Crystals with the rock-salt structure: mean nearest-neighbour distance, band gap, elastic constant C12 and density

Here we have 7 crystals with the rock-salt structure, and the table gives their mean nearest-neighbour distance, band gap, elastic constant C12 and density as we calculate them with vdW-DF-cx in SIESTA 5.4.2.

| crystal | mean nearest-neighbour distance (Å) | band gap (eV) | C12 (GPa) | density (g/cm³) |
|---|---|---|---|---|
| HfN | 2.260 | 0.000 | 117.60 | 13.8 |
| LuS | 2.668 | 0.000 | 19.86 | 9.1 |
| PbTe | 3.252 | 0.818 | 4.64 | 8.1 |
| PbS | 2.981 | 0.434 | 12.23 | 7.5 |
| InAs | 2.854 | 0.000 | 27.19 | 6.8 |
| ScN | 2.241 | 0.000 | 97.88 | 4.3 |
| NaBr | 3.000 | 4.351 | 7.25 | 3.2 |

- The table shows a clear tendency. Crystals whose mean nearest-neighbour distance is larger mostly have an elastic constant C12 that is lower.
- One exception shows up with HfN and ScN: HfN has the larger mean nearest-neighbour distance (2.260 Å against 2.241 Å), and still its elastic constant C12 is higher, 117.60 GPa against 97.88 GPa.
- If we scan the elastic constant C12 column, HfN comes out on top and PbTe ends up at the bottom.